# Crystals of space group R-3m: density, mean nearest-neighbour distance, degree of spin polarisation near the Fermi level and maximum atomic spin moment

This entry records density, mean nearest-neighbour distance, degree of spin polarisation near the Fermi level and maximum atomic spin moment for 6 crystals of space group R-3m. None of the values are measured: each comes from a PBE calculation in VASP.

| crystal | density (g/cm³) | mean nearest-neighbour distance (Å) | degree of spin polarisation (%) | max. spin moment of an atom (μB) |
|---|---|---|---|---|
| MnNi | 8.721 | 2.47 | 2.62 | 0.535 |
| HfVGe2 | 8.677 | 2.58 | 35.01 | 0.766 |
| FeNi3 | 8.673 | 2.50 | 71.08 | 2.556 |
| Nb3CrN4 | 7.786 | 2.16 | 1.56 | 2.344 |
| Fe5Ni | 6.786 | 2.37 | 53.46 | 2.816 |
| La2Al3Fe | 5.383 | 2.96 | 28.40 | 2.427 |

Maximum atomic spin moment and density broadly run against each other here: a larger maximum atomic spin moment usually comes with a lower density. Compare FeNi3 and Nb3CrN4. Although FeNi3 has the larger maximum atomic spin moment (2.556 μB, with 2.344 μB for Nb3CrN4), its density is higher, at 8.673 g/cm³ against 7.786 g/cm³. For density, the extremes are MnNi at 8.721 g/cm³ and La2Al3Fe at 5.383 g/cm³, the former being the highest and the latter the lowest in the set. The 3 crystals that contain iron have a mean density of 6.947 g/cm³, against 8.395 g/cm³ for the others.